### Substitution energy and density of states near the Fermi level across zirconium-doped crystals

Table below has 12 zirconium-doped crystals. Columns: substitution energy and density of states near the Fermi level. All values calculated with PBEsol in VASP 6.6.1.

```
crystal    crystal structure                      defect  substitution energy (eV)  DOS within 0.4 eV of the Fermi level (states/eV per atom)
La2Zn17                 R-3m  Zr-doped, cell of 38 atoms                      1.20                                                      0.250
LaAu                    Cmcm  Zr-doped, cell of 24 atoms                      1.03                                                      0.847
Ti3GeC2             P6_3/mmc  Zr-doped, cell of 48 atoms                      0.55                                                      0.300
Ti                       hcp  Zr-doped, cell of 36 atoms                      0.22                                                      1.218
Hf4WC5                  R-3m  Zr-doped, cell of 30 atoms                      0.18                                                      0.194
Ti3PtSi4                  Pm  Zr-doped, cell of 32 atoms                      0.00                                                      0.601
Ta2NbWC4                P3m1  Zr-doped, cell of 32 atoms                     -0.23                                                      0.237
WMo                     Pmm2  Zr-doped, cell of 32 atoms                     -0.24                                                      0.515
HfAl2               P6_3/mmc  Zr-doped, cell of 36 atoms                     -0.29                                                      0.356
TiAu2                 I4/mmm  Zr-doped, cell of 27 atoms                     -0.35                                                      0.662
TiCdAg2O4              P-3m1  Zr-doped, cell of 32 atoms                     -0.75                                                      0.700
Ti5NbN6                P-3m1  Zr-doped, cell of 48 atoms                     -1.16                                                      0.409
```

No clear link between density of states near the Fermi level and substitution energy in this table. For substitution energy, Zr-doped La2Zn17 is at the top with 1.20 eV and Zr-doped Ti5NbN6 at the bottom with -1.16 eV.